# Elemental crystals compared by density and mean nearest-neighbour distance

For 12 elemental crystals, the density and mean nearest-neighbour distance were computed with rVV10, using VASP 6.6.1. The results are given in the table.

```
crystal,structure,density (g/cm³),mean nearest-neighbour distance (Å)
Ir,fcc,21.2,2.77
W,bcc,18.5,2.78
Rh,fcc,11.8,2.73
Ag,C2/m,9.9,2.93
Ag,hcp,9.8,2.95
Mo,bcc,9.8,2.76
Sn,I4_1/amd,6.7,3.11
C,diamond,3.5,1.55
Si,P6_3/mmc,2.3,2.37
Si,diamond,2.3,2.38
C,Fmmm,2.2,1.43
K,bcc,1.0,4.45
```

For this set of crystals, the mean nearest-neighbour distance does not follow the density in any obvious way. Of all the crystals listed, K has the largest mean nearest-neighbour distance, at 4.45 Å. The smallest value belongs to C (Fmmm), at 1.43 Å.